# Minimum direct gap, longitudinal speed of sound and static permittivity of crystals that contain gallium

Below are calculated values of the minimum direct gap, longitudinal speed of sound and static permittivity for 9 crystals that contain gallium, obtained with PBEsol in VASP.

| crystal | structure | minimum direct gap (eV) | longitudinal speed of sound (km/s) | static relative permittivity |
|---|---|---|---|---|
| ScGaIn2O6 | P-6m2 | 1.97 | 6.6 | 15 |
| ScAl2GaO6 | P-3m1 | 3.37 | 8.9 | 15 |
| Ga4SeS3 | Pm | 1.94 | 3.1 | 12 |
| Al4GaInP6 | C222 | 1.48 | 6.7 | 11 |
| Ga2Se2S | Imm2 | 1.31 | 3.6 | 11 |
| ScAlGa2N4 | Pm | 2.78 | 7.7 | 11 |
| MgZnGa4O8 | F-43m | 2.94 | 7.1 | 11 |
| Al2GaInN4 | P-42m | 1.89 | 7.7 | 10 |
| MgAlGaO4 | Imma | 3.90 | 8.3 | 9 |

- The longitudinal speed of sound and the minimum direct gap broadly rise together: a higher longitudinal speed of sound usually comes with a larger minimum direct gap.
- A counterexample is Al4GaInP6, whose longitudinal speed of sound (6.7 km/s) is higher than that of Ga4SeS3 (3.1 km/s) but whose minimum direct gap (1.48 eV) is smaller than the value for Ga4SeS3 (1.94 eV).
- The same holds for Al2GaInN4 relative to ScGaIn2O6, where the longitudinal speed of sound is higher for Al2GaInN4 (7.7 km/s versus 6.6 km/s) while the minimum direct gap is smaller for Al2GaInN4, at 1.89 eV against 1.97 eV.
- Taken as a group, the 5 crystals that contain aluminium average 7.9 km/s in longitudinal speed of sound, against 5.1 km/s for all other entries.